Exercise on crystals that contain hafnium: minimum direct gaps

For this exercise we calculated the minimum direct gaps of 9 crystals that contain hafnium with r2SCAN, using GPAW, and collected the results in the table. The crystal structures had been relaxed with PBE before these calculations. The mean atomic mass in the table is not a result of the calculations. It follows from the formula alone.

| crystal | structure | mean atomic mass (u) | minimum direct gap (eV) |
|---|---|---|---|
| HfO2 | P4_2/nmc | 70 | 5.3 |
| HfTiPb2O6 | Pmm2 | 74 | 2.7 |
| HfPbO3 | R3m | 87 | 3.4 |
| HfTiO4 | I-4m2 | 48 | 2.9 |
| KLaHf2O6 | Fm-3m | 63 | 3.2 |
| ZrHfSn2O6 | P4/mmm | 60 | 2.1 |
| HfPbO4 | Cmmm | 75 | 1.2 |
| Li2HfMoO6 | C2 | 38 | 3.0 |
| HfO2 | Pca2_1 | 70 | 5.1 |

For these crystals, the minimum direct gap and the mean atomic mass appear to vary independently of each other. Split the table into the 3 crystals that contain lead and the rest. The mean minimum direct gap is 2.4 eV in the first group and 3.6 eV in the second.